VASP calculations at the LDA level supplied the maximum atomic spin moment and gap between filled and empty levels of the 7 nitrogen-doped crystals collected here. The structures themselves come from an earlier relaxation with PBEsol.

| crystal | crystal structure | defect | max. spin moment of an atom (μB) | gap between filled and empty levels (eV) |
|---|---|---|---|---|
| HfTi3O8 | Cm | N-doped, cell of 36 atoms | 0.41 | 0.197 |
| GeO2 | P4_2/mnm | N-doped, cell of 24 atoms | 0.53 | 0.330 |
| Ca3SiO5 | R3m | N-doped, cell of 27 atoms | 0.44 | 0.000 |
| Li3AsO4 | Pmn2_1 | N-doped, cell of 32 atoms | 0.54 | 0.182 |
| SiGeO4 | P2_1 | N-doped, cell of 24 atoms | 0.55 | 0.560 |
| NaHO | P2_1/m | N-doped, cell of 24 atoms | 0.56 | 0.000 |
| HfSiO4 | P-6m2 | N-doped, cell of 36 atoms | 0.51 | 0.098 |

As far as this table goes, gap between filled and empty levels and maximum atomic spin moment appear unrelated. No other crystal in the table reaches the maximum atomic spin moment of N-doped NaHO, 0.56 μB, and none falls below that of N-doped HfTi3O8, 0.41 μB.